# Crystals that contain selenium: maximum atomic spin moments

Calculations with r2SCAN+D3(BJ)-ATM in the unnamed code supply the maximum atomic spin moments of 9 crystals that contain selenium, and these values make up the table below. It should be mentioned that the crystal structures had been relaxed with PBE+D3(BJ) before these values were calculated. The mean atomic mass requires no calculation of the kind described above, since it is fixed by the formula.

\begin{tabular}{lrrr}
\hline
crystal & structure & max. spin moment of an atom (μB) & mean atomic mass (u) \\
\hline
V2W2Se7S & P3m1 & 0.99 & 88 \\
ReWSeS3 & P3m1 & 0.50 & 91 \\
ReMoSeS3 & P3m1 & 0.48 & 76 \\
TiPt3Se7S & P3m1 & 0.16 & 101 \\
VPtSe3S & P3m1 & 1.46 & 86 \\
VPt3Se7S & P3m1 & 1.61 & 102 \\
NbVSe2S2 & P3m1 & 0.95 & 61 \\
LaVSe4 & P2/m & 1.61 & 84 \\
V2Sn2SeS7 & P3m1 & 1.26 & 54 \\
\hline
\end{tabular}

No consistent connection between the maximum atomic spin moment and the mean atomic mass can be discerned in these data. For the 6 crystals that contain vanadium, the mean maximum atomic spin moment amounts to 1.31 μB, compared with 0.38 μB for the remainder of the table.